Crystals of space group P4/nmm: calculated formation energy, minimum optical phonon frequency and volume per atom

For 10 crystals of space group P4/nmm, the table shows the formation energy, minimum optical phonon frequency and volume per atom. These were obtained from PET-OMAD-S calculations in UPET 0.3.1.

\begin{tabular}{lrrr}
\hline
crystal & formation energy (eV/atom) & min. optical phonon at Γ (cm⁻¹) & volume per atom (Å³) \\
\hline
HfTaC2 & -0.8790 & 102.01 & 11.521 \\
TiMo2N & -0.8969 & 104.96 & 12.487 \\
CaSiBN & -0.6651 & 119.97 & 12.492 \\
TiPbN2 & -0.7376 & 11.59 & 13.964 \\
TaVSi & -0.2392 & 124.88 & 15.228 \\
NbSiAs & -0.6739 & 115.92 & 15.876 \\
LiBe2GeSn & 0.0556 & 59.30 & 15.956 \\
HfAuSiP & -0.5187 & -79.25 & 16.403 \\
LiAgSb2 & -0.1673 & -39.38 & 21.228 \\
CaZn2Pb2 & -0.1475 & -40.10 & 24.958 \\
\hline
\end{tabular}

The formation energy of LiBe2GeSn is 0.0556 eV/atom, the highest in the table. The formation energy of TiMo2N is -0.8969 eV/atom, the lowest. Crystals with a larger volume per atom mostly have a higher formation energy as well. There are exceptions.

LiAgSb2 does not fit the pattern when set beside LiBe2GeSn. Its volume per atom is larger (21.228 Å³ against 15.956 Å³). Its formation energy is lower (-0.1673 eV/atom against 0.0556 eV/atom). The mean formation energy is -0.7665 eV/atom for the 3 crystals that contain nitrogen. It is -0.3671 eV/atom for the remaining crystals. The table gives imaginary frequencies as negative values. Where one appears, the structure is not stable in the form shown.